Density of states near the Fermi level, density and lattice parameter a of crystals of space group P3m1 that contain oxygen from calculation

Calculations with PBE in VASP 6.6.1 provided the density of states near the Fermi level, density and lattice parameter a of the 8 crystals of space group P3m1 that contain oxygen listed here.

```
crystal,DOS within 0.2 eV of the Fermi level (states/eV per atom),density (g/cm³),a (Å)
MgCuO2,0.601,4.2,3.27
GaCuO2,0.414,5.5,3.25
Zn2CuO3,0.532,5.5,3.26
YCuTeO,0.173,5.7,4.01
YAgTeO,0.291,6.0,4.07
InAgSeO,0.468,6.1,3.78
YAuTeO,0.305,7.6,4.05
LaTiBi2O6,0.371,7.9,3.77
```

As a tendency, the density of states near the Fermi level is lower for the crystals with a larger lattice parameter a. The tendency fails for MgCuO2 and GaCuO2. Although MgCuO2 has the larger lattice parameter a, 3.27 Å against 3.25 Å, its density of states near the Fermi level of 0.601 states/eV per atom is higher than the 0.414 states/eV per atom of GaCuO2. The series YCuTeO 0.173 states/eV per atom, YAgTeO 0.291 states/eV per atom, YAuTeO 0.305 states/eV per atom differs in one element only, taken down its group, and the density of states near the Fermi level increases throughout.